### Computed values of minimum direct gaps, crystals of three elements

Listed below are the minimum direct gaps of 10 crystals of three elements, as calculated with PBEsol in FLEUR. The atomic positions and cell shapes were relaxed with r2SCAN first. Unlike the other columns, the mean atomic mass is simply worked out from the formula.

```
crystal          structure  minimum direct gap (eV)  mean atomic mass (u)
LiAlO2            I4_1/amd                     6.41                 16.48
YAlO3     cubic perovskite                     3.40                 32.78
ZnBeS2                 R3m                     3.12                 34.63
MgGeN2                R-3m                     2.87                 31.24
Ga3AsP2               P3m1                     1.15                 57.67
Al3SbAs2             I-4m2                     1.10                 58.76
AgGaS2               I-42d                     0.98                 60.43
Cs2Ge2O3              R-3m                     0.93                 65.58
LaTeCl              P4/nmm                     0.59                100.65
TiFe2Si            Heusler                     0.39                 46.91
```

The minimum direct gap is largest for LiAlO2 (6.41 eV) and smallest for TiFe2Si (0.39 eV). Crystals with a higher mean atomic mass mostly have a smaller minimum direct gap. This does not hold for AgGaS2 and TiFe2Si. The mean atomic mass of AgGaS2 is higher (60.43 u against 46.91 u), but its minimum direct gap of 0.98 eV is larger than the 0.39 eV of TiFe2Si. The mean minimum direct gap is 3.64 eV for the 3 crystals that contain aluminium and 1.43 eV for all others.